Surface energy and mean nearest-neighbour distance across films that contain zirconium, calculated values

This memo covers 10 films that contain zirconium. For each one the table gives the surface energy and mean nearest-neighbour distance, calculated with MACE-MPA-0 in MACE.

| crystal | crystal structure | film | surface energy (J/m²) | mean nearest-neighbour distance (Å) |
|---|---|---|---|---|
| ZrHf2C3(10-10) | P-3m1 | 11.3 Å | 3.60 | 2.228 |
| Zr2Fe(101) | I4/mcm | 8.3 Å | 1.80 | 2.570 |
| ZrNiSi2(100) | Pmn2_1 | 9.6 Å | 1.57 | 2.421 |
| ZrTiO4(010) | P2/c | 11.0 Å | 1.52 | 1.946 |
| ZrHf4N5(010) | Immm | 4.5 Å | 1.34 | 2.155 |
| ScZrCu2(110) | P4/mmm | 6.8 Å | 1.32 | 2.712 |
| ZrTiSi3Ge(100) | C2 | 4.3 Å | 1.31 | 2.523 |
| ZrO2(001) | I4_1/amd | 10.8 Å | 1.08 | 2.108 |
| ZrO(10-10) | P-62m | 12.1 Å | 0.77 | 2.226 |
| Zr2HfS6(11-20) | P-3m1 | 4.7 Å | 0.07 | 2.485 |

Knowing the surface energy of a crystal in this set tells me little about its mean nearest-neighbour distance. I compared ZrHf4N5(010) and ScZrCu2(110): the surface energy is 1.34 J/m² for ZrHf4N5(010) and 1.32 J/m² for ScZrCu2(110), nearly equal, while the mean nearest-neighbour distance is 2.155 Å for ZrHf4N5(010) and 2.712 Å for ScZrCu2(110). No crystal in the table exceeds ScZrCu2(110) in mean nearest-neighbour distance (2.712 Å), and none falls below ZrTiO4(010) (1.946 Å).